## Density and lattice parameter a across crystals of space group Pm-3m that contain magnesium

For 6 crystals of space group Pm-3m that contain magnesium, the table gives the density and lattice parameter a as PBEsol calculations in VASP yield them. Unlike the other columns, the mean atomic mass needs no calculation, since the formula fixes it.

| crystal | mean atomic mass (u) | density (g/cm³) | a (Å) |
|---|---|---|---|
| Mg3PbO | 59.22 | 5.882 | 4.372 |
| Mg3SnO | 41.52 | 4.217 | 4.340 |
| Mg3PN | 23.58 | 2.738 | 4.150 |
| Mg3SiO | 23.40 | 2.652 | 4.184 |
| Mg3SiC | 22.60 | 2.312 | 4.329 |
| Mg | 24.30 | 1.499 | 2.997 |

On the whole, the density grows with the lattice parameter a: where the lattice parameter a is larger, the density is mostly higher too. Compare Mg3SiC with Mg3PN: the lattice parameter a of Mg3SiC, 4.329 Å, exceeds that of Mg3PN, 4.150 Å, yet the density of Mg3SiC, 2.312 g/cm³, is lower than the 2.738 g/cm³ of Mg3PN. The lattice parameter a ranges from 2.997 Å for Mg to 4.372 Å for Mg3PbO.